For 14 films that contain rhenium, the mean nearest-neighbour distance and surface energy were calculated with PET-OMat-S using UPET 0.3.1, and the values are given below.

| crystal | crystal structure | film | mean nearest-neighbour distance (Å) | surface energy (J/m²) |
|---|---|---|---|---|
| ReB2(10-10) | P6_3/mmc | 7.6 Å | 1.91 | 3.103 |
| Re2N(10-10) | P6_3/mmc | 9.8 Å | 2.15 | 2.667 |
| CoReP(010) | Pnma | 7.6 Å | 2.26 | 2.242 |
| AlGaNi4Re2(100) | C2/m | 7.1 Å | 2.45 | 2.200 |
| Fe3Re(0001) | P6_3/mmc | 6.1 Å | 2.49 | 2.763 |
| Ni4ReMo(100) | C2/m | 7.6 Å | 2.51 | 2.422 |
| Re2Si(101) | I4/mmm | 11.1 Å | 2.53 | 3.106 |
| LuAlNiRe(110) | F-43m | 4.4 Å | 2.55 | 0.870 |
| ReW3(0001) | R-3m | 5.4 Å | 2.55 | 3.169 |
| CoRe3(10-10) | P6_3/mmc | 4.6 Å | 2.57 | 3.189 |
| Ti2RuRe(110) | Heusler | 8.8 Å | 2.62 | 2.645 |
| ReW2(001) | Fmmm | 6.6 Å | 2.66 | 3.211 |
| TaRe(100) | Cmmm | 11.0 Å | 2.67 | 3.328 |
| MnAl2ReSn2(001) | P-4m2 | 18.3 Å | 2.67 | 0.734 |

The values show no evident connection between the mean nearest-neighbour distance and the surface energy. The mean nearest-neighbour distance of ReW2(001), 2.66 Å, is close to that of MnAl2ReSn2(001), 2.67 Å. The surface energy, however, is 3.211 J/m² for ReW2(001) and 0.734 J/m² for MnAl2ReSn2(001).